The following 10 films that contain nitrogen are listed with their electron affinity, ionisation energy and minimum direct gap, as calculated in Quantum ESPRESSO 7.5 with PBEsol.

```
crystal             crystal structure                    film  electron affinity (eV)  ionisation energy (eV)  minimum direct gap (eV)
ScGaN2(10-10)                    R-3m                   5.4 Å                   2.661                    3.57                     0.91
ScAlIn2N4(010)                      –  9 Å, Al at the surface                   4.001                    4.81                     1.08
Y2ScInN4(11-20)                  R-3m                   5.0 Å                   3.065                    3.37                     0.31
Sc5Al3B2N10(11-20)                  –   8 Å, B at the surface                   3.072                    3.74                     0.97
Al2GaN3(110)                        –  9 Å, Ga at the surface                   4.207                    4.58                     0.38
AlGaInN3(11-20)                  P3m1                   6.5 Å                   4.328                    5.49                     1.25
Sc2AlN3(10-10)                  P-3m1                   5.3 Å                   3.135                    4.85                     1.73
AlN(110)                            –  9 Å, Al at the surface                   3.564                    4.59                     1.03
Sc2GaN3(010)                     Immm                   4.5 Å                   2.728                    4.01                     1.39
Y2ScGaN4(11-20)                     –  8 Å, Ga at the surface                   2.105                    3.49                     1.39
```

AlGaInN3(11-20) has the largest electron affinity in the table (4.328 eV), Y2ScGaN4(11-20) the smallest (2.105 eV). As a tendency, ionisation energy is higher in crystals whose electron affinity is larger. Compare Al2GaN3(110) and Sc2AlN3(10-10): electron affinity 4.207 eV against 3.135 eV, ionisation energy 4.58 eV against 4.85 eV. Here the larger electron affinity comes with an ionisation energy that is lower.